### Debye temperature, Young's modulus and elastic constant C12 of crystals that contain germanium: calculated values

Calculations with MACE-MPA-0 in MACE provided the Debye temperature, Young's modulus and elastic constant C12 of the 14 crystals that contain germanium collected in the following table.

```
crystal         structure  elastic Debye temperature (K)  Young's modulus (GPa)  C12 (GPa)
Si6GeSnC6             R3m                         637.90                    209       90.0
Fe2CoGe             F-43m                         445.80                    210      180.1
TiNiGe       half-Heusler                         427.12                    171      102.6
TiTaGe              P-62m                         402.72                    250      140.2
MnCoRhGe            F-43m                         343.26                    147      188.9
TaVGe2               R-3m                         313.82                    144       88.8
Mg2TiGeS6              R3                         308.18                     51       63.8
Pd6SiGe2            P-62m                         305.56                    137      130.2
CoNi3PtGe            P3m1                         290.90                    126      184.0
In2CdGeP4           I-42m                         272.94                     68       57.2
GeSn2C              P-4m2                         250.63                     72       46.0
SiGe3Sn2             P3m1                         237.65                     60       44.4
Ge2Sn2Pb3C3          P3m1                         157.11                     37       51.3
Mg3Si2GeSb6          P31m                         133.45                     18       34.2
```

Among the crystals in the table, MnCoRhGe has the highest elastic constant C12, at 188.9 GPa, and Mg3Si2GeSb6 has the lowest elastic constant C12, at 34.2 GPa. In general, the elastic constant C12 tends to be higher where the Young's modulus is higher. Si6GeSnC6 and CoNi3PtGe do not follow the tendency. The Young's modulus is 209 GPa for Si6GeSnC6 and 126 GPa for CoNi3PtGe, so higher for Si6GeSnC6, while the elastic constant C12 of Si6GeSnC6 (90.0 GPa) is lower than that of CoNi3PtGe (184.0 GPa).